## Mean nearest-neighbour distance, formation energy and density across crystals that contain sulfur

For 7 crystals that contain sulfur, we calculated the mean nearest-neighbour distance, formation energy and density. The calculations used PET-OMat-S and were carried out in UPET 0.3.1.

| crystal | structure | mean nearest-neighbour distance (Å) | formation energy (eV/atom) | density (g/cm³) |
|---|---|---|---|---|
| MgHg4SeS4 | R3m | 2.570 | -0.384 | 6.38 |
| Mg3HgSe2S2 | Cm | 2.532 | -1.041 | 3.98 |
| Cr3AlCd2S8 | R-3m | 2.442 | -0.777 | 4.01 |
| BaMoS4 | I4_1/a | 2.373 | -1.010 | 3.44 |
| V2S5 | Cmmm | 2.267 | -0.395 | 2.82 |
| Cu4SiGeS6 | P1 | 2.219 | -0.387 | 4.14 |
| ScNi6C2S2 | Pm | 1.983 | -0.191 | 5.45 |

Crystals with a higher formation energy tend to have a higher density as well. V2S5 and Mg3HgSe2S2 break the pattern. The formation energy of V2S5, -0.395 eV/atom, is higher than the -1.041 eV/atom of Mg3HgSe2S2. Even so, its density is lower: 2.82 g/cm³ against 3.98 g/cm³. The density spans a range from 2.82 g/cm³ for V2S5 to 6.38 g/cm³ for MgHg4SeS4.